## Exercise: elastic constant C13, formation energy and elastic constant C12 across crystals of space group I-42m that contain oxygen

Consider 11 crystals of space group I-42m that contain oxygen. For each of them, elastic constant C13, formation energy and elastic constant C12 were calculated with MACE-MPA-0, using MACE 0.3.16, and the results are collected in the table.

| crystal | C13 (GPa) | formation energy (eV/atom) | C12 (GPa) |
|---|---|---|---|
| MgBe3O4 | 134.4 | -2.7632 | 133.27 |
| Zr2HfSiO8 | 132.9 | -3.3930 | 212.41 |
| ZrNb2GeO8 | 120.4 | -2.6077 | 175.98 |
| HfTiNb2O8 | 118.7 | -2.9465 | 157.85 |
| ZrTiNb2O8 | 112.3 | -2.8930 | 157.34 |
| Zn3CdO4 | 105.6 | -1.4492 | 106.28 |
| Hf3NbO8 | 105.2 | -3.4070 | 155.37 |
| CaZn3O4 | 98.2 | -1.8974 | 98.50 |
| ZrSi2GeO8 | 97.0 | -2.4230 | 167.62 |
| Cu2GeO4 | 66.5 | -1.0758 | 96.58 |
| Cs3NbO8 | 17.9 | -1.5368 | 20.74 |

As a rule, though not without exceptions, a higher elastic constant C12 goes with a lower formation energy in this table. Against the tendency, ZrNb2GeO8 combines a higher elastic constant C12 than Hf3NbO8 (175.98 GPa against 155.37 GPa) with a formation energy that is higher (-2.6077 eV/atom against -3.4070 eV/atom). We find a further exception in ZrSi2GeO8 and MgBe3O4. Although ZrSi2GeO8 has the higher elastic constant C12 of the two, 167.62 GPa compared with 133.27 GPa, its formation energy (-2.4230 eV/atom) is higher than that of MgBe3O4 (-2.7632 eV/atom). Reading down the column, Cu2GeO4 has the highest formation energy, -1.0758 eV/atom, and Hf3NbO8 the lowest, -3.4070 eV/atom.